Crystals of space group P3m1: maximum zone-centre phonon frequency without LO shift, c-axis Drude plasma energy and c-axis product of resistivity and mean free path

We ran PBEsol calculations in VASP 6.6.1 for 13 crystals of space group P3m1. The table shows the resulting maximum zone-centre phonon frequency without LO shift, c-axis Drude plasma energy and c-axis product of resistivity and mean free path. The mean atomic mass was not computed. It is taken from each formula.

| crystal | max. phonon at Γ, no LO shift (cm⁻¹) | c-axis Drude plasma energy (eV) | c-axis product of resistivity and mean free path (×10⁻¹⁶ Ω m²) | mean atomic mass (u) |
|---|---|---|---|---|
| InCuAuSn | 207.3 | 6.3 | 13.030 | 123.51 |
| In2AuPd2 | 208.8 | 4.8 | 17.011 | 127.89 |
| In3NiCu | 213.6 | 4.9 | 20.198 | 93.34 |
| InCu2Au | 224.1 | 7.1 | 11.515 | 109.72 |
| NiIr2Ru | 267.3 | 6.2 | 5.503 | 136.05 |
| FeCoNi | 285.2 | 5.2 | 8.784 | 57.82 |
| AlNiCu | 346.4 | 6.9 | 8.103 | 49.74 |
| TaNbC | 651.4 | 3.2 | 24.324 | 95.29 |
| NbWC | 668.8 | 6.1 | 9.424 | 96.25 |
| NbAlC2 | 675.6 | 2.6 | 34.007 | 35.98 |
| WMoSiB | 685.1 | 5.3 | 8.140 | 79.67 |
| TaV2CN2 | 718.1 | 1.3 | 89.135 | 53.81 |
| TaSiC2 | 730.8 | 4.1 | 11.650 | 58.26 |

Where the c-axis product of resistivity and mean free path is larger, the c-axis Drude plasma energy is usually lower. Not all crystals follow this. InCuAuSn has a larger c-axis product of resistivity and mean free path than FeCoNi, 13.030 ×10⁻¹⁶ Ω m² against 8.784 ×10⁻¹⁶ Ω m². Its c-axis Drude plasma energy, 6.3 eV, is still higher than the 5.2 eV of FeCoNi. InCu2Au and NiIr2Ru are also an exception. InCu2Au has the larger c-axis product of resistivity and mean free path (11.515 ×10⁻¹⁶ Ω m² against 5.503 ×10⁻¹⁶ Ω m²), but its c-axis Drude plasma energy is higher: 7.1 eV against 6.2 eV.